The following values of maximum shift of a host atom and defect formation energy were calculated for 7 point defects in crystals that contain selenium with PBEsol, using VASP.

| crystal | crystal structure | defect | max. shift of a host atom (Å) | defect formation energy (eV) |
|---|---|---|---|---|
| RuSe2 | Pa-3 | Ru-on-Se antisite, cell of 24 atoms | 0.06 | 5.217 |
| Sb2TeSeS | – | Se-on-Sb antisite (next to 3 S and 3 Se), sheet, cell of 35 atoms | 0.48 | 1.377 |
| ZnSe | I-4m2 | Zn interstitial, +1.2% biaxial strain in the (001) plane, cell of 33 atoms | 0.13 | 3.990 |
| AlGa2InSe6 | R3 | Ga vacancy (site 1 of 2), cell of 29 atoms | 0.35 | 3.185 |
| SnSeS | R3m | S-on-Sn antisite (site 1 of 2), cell of 24 atoms | 0.16 | 2.399 |
| CdSe | wurtzite | Se interstitial, cell of 37 atoms | 1.33 | 2.561 |
| ZnCdSe2 | P-4m2 | Cd vacancy, cell of 31 atoms | 0.26 | 3.088 |

The maximum shift of a host atom is mostly smaller where the defect formation energy is higher, though not in every case. The tendency does not hold for the Ga vacancy in AlGa2InSe6 and the S-on-Sn antisite in SnSeS. The defect formation energy of the Ga vacancy in AlGa2InSe6 is higher, 3.185 eV against 2.399 eV, but its maximum shift of a host atom, 0.35 Å, is larger than that of the S-on-Sn antisite in SnSeS, 0.16 Å. The largest maximum shift of a host atom in the table belongs to the Se interstitial in CdSe, at 1.33 Å. The smallest maximum shift of a host atom belongs to the Ru-on-Se antisite in RuSe2, at 0.06 Å. Only neutral defects are treated, and atoms removed or added are taken from or given to the pure elements.